The table below holds substitution energy, distance to the site's neighbours, density of states near the Fermi level and change in volume per atom for 10 point defects in crystals that contain iridium. All values were calculated with r2SCAN using VASP.

```
crystal  crystal structure                      defect  substitution energy (eV)  mean distance to neighbours (Å)  DOS within 0.4 eV of the Fermi level (states/eV per atom)  change in volume (%)
IrRuO4                Cmmm  Nb-doped, cell of 24 atoms                      -5.8                            1.982                                                      0.472                 1.577
IrO2              P4_2/mnm  Ga-doped, cell of 24 atoms                      -2.7                            1.973                                                      0.452                -0.816
Ir3RuO8               Cmmm  In-doped, cell of 24 atoms                      -1.3                            2.097                                                      0.474                 2.368
PtIr7                 Cmmm  Pd-doped, cell of 32 atoms                       0.2                            2.737                                                      0.993                -0.125
LaIrGe3               I4mm  Sb-doped, cell of 25 atoms                       0.4                            2.550                                                      0.307                 1.942
AlIr             CsCl type  Co-doped, cell of 32 atoms                       0.6                            2.530                                                      0.173                -0.700
PtIrMo6               Pm-3  Cu-doped, cell of 32 atoms                       0.7                            2.734                                                      0.935                -0.588
InIr3           Cu3Au type  Cd-doped, cell of 32 atoms                       0.9                            2.802                                                      0.939                -0.102
Li2GaIr              F-43m  Hg-doped, cell of 32 atoms                       1.6                            2.681                                                      0.273                 2.357
YIr2Si2             I4/mmm  Sn-doped, cell of 25 atoms                       2.0                            2.594                                                      0.297                 2.715
```

Cd-doped InIr3 has the largest distance to the site's neighbours in the table, 2.802 Å. Ga-doped IrO2 has the smallest, 1.973 Å. Where the distance to the site's neighbours is larger, the substitution energy is mostly higher too. Pd-doped PtIr7 vs Sn-doped YIr2Si2: the distance to the site's neighbours of Pd-doped PtIr7 is larger (2.737 Å vs 2.594 Å), its substitution energy lower (0.2 eV vs 2.0 eV). Contrary to the trend. Mean distance to the site's neighbours: 2.017 Å for the 3 crystals that contain oxygen, 2.661 Å for the others. The defects considered carry no charge, and their energies assume atoms exchanged with the pure elements.